### Calculated change in volume per atom and maximum gap near the Fermi level across gallium-doped crystals

Calculations with r2SCAN+rVV10 in the unnamed code supplied the change in volume per atom and maximum gap near the Fermi level shown here for 8 gallium-doped crystals.

| crystal | crystal structure | defect | change in volume (%) | max. gap near the Fermi level (eV) |
|---|---|---|---|---|
| WMoSe4 | P-6m2 | Ga-doped, cell of 24 atoms | 2.05 | 0.59 |
| Mg3BN3 | P6_3/mmc | Ga-doped, cell of 56 atoms | 1.53 | 1.56 |
| Si2Ge3Sn | Cm | Ga-doped, cell of 36 atoms | 0.22 | 0.44 |
| CdSe | wurtzite | Ga-doped, cell of 36 atoms | −0.21 | 0.97 |
| CdTe | P3_121 | Ga-doped, cell of 24 atoms | −0.23 | 0.29 |
| BaSnO3 | cubic perovskite | Ga-doped, cell of 40 atoms | −0.90 | 1.82 |
| ZnMoO4 | P2/c | Ga-doped, cell of 24 atoms | −1.20 | 2.52 |
| InAs | wurtzite | Ga-doped, cell of 36 atoms | −1.20 | 0.20 |

Between maximum gap near the Fermi level and change in volume per atom, the table shows no evident link.